## Crystals of space group C2/m: volume per atom and band gap

Listed below are 15 crystals of space group C2/m together with their volume per atom and band gap. All values were calculated with SCAN using VASP.

```
crystal,volume per atom (Å³),band gap (eV)
Al13Os4,15.1,0.0
Ta4Co7Cu,12.3,0.0
TiO,10.7,0.0
ZrHf5C6,12.4,0.0
Ta2Mo3,16.3,0.0
ZrTi5N6,9.9,0.0
Nb2Mo3,16.4,0.0
Ge3Te2Se,24.8,0.2
Si5Ge,20.4,0.5
SiGe2,21.8,0.7
Ca2TaBiO6,13.9,2.6
Sr2TaBiO6,14.7,2.6
Sn2SO5,14.4,2.8
Ba2TaBiO6,15.7,2.8
Al6GaInN8,9.0,3.0
```

The volume per atom cannot be told from the band gap here, since no clear relation between the two is found. Among the listed crystals, the volume per atom is largest for Ge3Te2Se, at 24.8 Å³, and smallest for Al6GaInN8, at 9.0 Å³.